## Surface energy and mean nearest-neighbour distance across films with (110) faces

The surface energy and mean nearest-neighbour distance below are computed values. We got them with MEAM in LAMMPS, for 15 films with (110) faces.

\begin{tabular}{lrrrr}
\hline
crystal & crystal structure & film & surface energy (J/m²) & mean nearest-neighbour distance (Å) \\
\hline
Ir(110) & fcc & 16.3 Å & 3.06 & 2.7128 \\
CoPt(110) & P4/mmm & 7.6 Å & 2.38 & 2.5918 \\
Fe5Co2(110) & C2/m & 3.8 Å & 2.35 & 2.4167 \\
Nb(110) & bcc & 14.0 Å & 2.27 & 2.7310 \\
Ni3Pt(110) & C2/m & 8.8 Å & 2.24 & 2.4766 \\
Pt(110) & fcc & 12.6 Å & 2.19 & 2.6946 \\
MnNi2(110) & I4/mmm & 7.5 Å & 1.82 & 2.4620 \\
AlFe(110) & CsCl type & 8.1 Å & 1.67 & 2.4783 \\
AlNi(110) & CsCl type & 12.1 Å & 1.65 & 2.4901 \\
MnCoNi2(110) & Pmmm & 8.3 Å & 1.59 & 2.4645 \\
CoCu3(110) & P4/mmm & 7.0 Å & 1.52 & 2.4799 \\
Cu(110) & fcc & 14.2 Å & 1.41 & 2.5060 \\
NiCu3(110) & Pmmm & 6.2 Å & 1.24 & 2.4936 \\
CoCu2(110) & fluorite & 7.8 Å & 0.86 & 2.4304 \\
Al7Co(110) & P2/m & 4.8 Å & 0.64 & 2.5793 \\
\hline
\end{tabular}

In this set of crystals, the mean nearest-neighbour distance and the surface energy don't show a clear connection. CoPt(110) and Al7Co(110) have nearly equal mean nearest-neighbour distances, 2.5918 Å and 2.5793 Å. Their surface energies differ clearly, 2.38 J/m² and 0.64 J/m².